# A table of volumes per atom for crystals of space group P2_13 that contain oxygen

This table gives calculated values of volumes per atom for 6 crystals of space group P2_13 that contain oxygen. The calculations were done with CHGNet 0.3.0 in the chgnet package. The mean atomic mass is fixed by the formula alone, so it does not depend on the calculations.

| crystal | volume per atom (Å³) | mean atomic mass (u) |
|---|---|---|
| HfSO | 15.449 | 75.52 |
| SnSO | 16.195 | 55.59 |
| SnO2 | 20.687 | 50.24 |
| ZrSO | 16.050 | 46.43 |
| GeO2 | 16.460 | 34.88 |
| SiO2 | 15.841 | 20.03 |

The largest volume per atom in this table is that of SnO2, 20.687 Å³, while the smallest is that of HfSO, 15.449 Å³. For these crystals, the volume per atom and the mean atomic mass do not appear to be related in any clear way. The series SiO2 15.841 Å³, GeO2 16.460 Å³, SnO2 20.687 Å³ changes just one element, going down a group of the periodic table. At each step, the volume per atom increases.